## Data set of germanium-doped crystals: distance to the site's neighbours and substitution energy

For 14 germanium-doped crystals we calculated the distance to the site's neighbours and substitution energy with PET-OMat-S, using UPET 0.3.1, and collected the results in the table below.

```
crystal      crystal structure                             defect  mean distance to neighbours (Å)  substitution energy (eV)
Ta2O5                     C2/c         Ge-doped, cell of 28 atoms                             1.95                     6.658
Li3BN2                P4_2/mnm         Ge-doped, cell of 24 atoms                             1.77                     4.260
AlBN2                        –  Ge-doped, sheet, cell of 32 atoms                             1.79                     2.501
AlGaO3                     R32         Ge-doped, cell of 40 atoms                             1.95                     1.929
Ta2AsP                    Imm2         Ge-doped, cell of 36 atoms                             2.62                     1.677
AlB2P3                  Cmc2_1         Ge-doped, cell of 72 atoms                             2.37                     1.145
AlGa2InP4                P-42m         Ge-doped, cell of 32 atoms                             2.39                     1.048
AlGa3In2As6                 Pm         Ge-doped, cell of 24 atoms                             2.52                     0.932
PbSe                 rock salt         Ge-doped, cell of 32 atoms                             3.03                     0.840
SnPb3Se4                Pmn2_1         Ge-doped, cell of 32 atoms                             3.04                     0.802
PdPtSi            half-Heusler         Ge-doped, cell of 24 atoms                             2.54                     0.802
Co2NiS4                 spinel         Ge-doped, cell of 28 atoms                             2.40                     0.548
AlGaInP3                  P3m1         Ge-doped, cell of 24 atoms                             2.38                     0.486
Ti2SbP                P6_3/mmc         Ge-doped, cell of 32 atoms                             2.73                     0.232
```

Across the table, a larger distance to the site's neighbours tends to go with a lower substitution energy. Ge-doped Ta2AsP and Ge-doped AlGaInP3 go against this tendency. Ge-doped Ta2AsP has the larger distance to the site's neighbours of the two (2.62 Å against 2.38 Å), yet its substitution energy (1.677 eV) is higher than that of Ge-doped AlGaInP3 (0.486 eV). Ge-doped Ta2O5 has the highest substitution energy in the table, at 6.658 eV. The lowest substitution energy belongs to Ge-doped Ti2SbP, at 0.232 eV. The defects are neutral. Their energies are given for atoms exchanged with the pure elements.